**Table of mean nearest-neighbour distance and density for crystals of four elements**

For 13 crystals of four elements, we report the mean nearest-neighbour distance and density as obtained from calculations with SevenNet-l3i5, run in SevenNet 0.13.0. The column with the mean atomic mass is taken from the formula of each crystal rather than from the calculations.

```
crystal,structure,mean atomic mass (u),mean nearest-neighbour distance (Å),density (g/cm³)
Sr3LiNbO6,R-3c,42,2.18,4.75
AlIn3As3P,Amm2,78,2.54,4.77
NaZr2BiO6,C2/m,51,2.08,4.95
BaZnSO,Cmcm,63,2.32,5.17
Ga5Sb2PN2,Cm,65,2.16,5.62
Ti2TaNbO8,Pm,41,1.97,5.97
Sr2TaAlO6,P4/mmm,48,2.10,6.42
Zr2HfTiO8,Amm2,45,2.02,6.59
KYIrO4,I4mm,55,2.10,6.70
ScNbFe2Mo2,Imm2,74,2.64,7.84
TlBiTeSe,P4/mmm,155,3.14,8.15
Zr2Hf2C3N,R-3m,74,2.30,9.63
Fe3NiPtIr,P4mm,102,2.47,12.80
```

The mean nearest-neighbour distances and mean atomic masses in the table broadly rise together, so that a crystal with a larger mean nearest-neighbour distance usually also has a higher mean atomic mass. One departure from this trend is Sr3LiNbO6: its mean nearest-neighbour distance of 2.18 Å is larger than that of NaZr2BiO6 (2.08 Å), yet its mean atomic mass, 42 u, is lower than the 51 u of NaZr2BiO6. The mean nearest-neighbour distance ranges from 1.97 Å for Ti2TaNbO8 up to 3.14 Å for TlBiTeSe.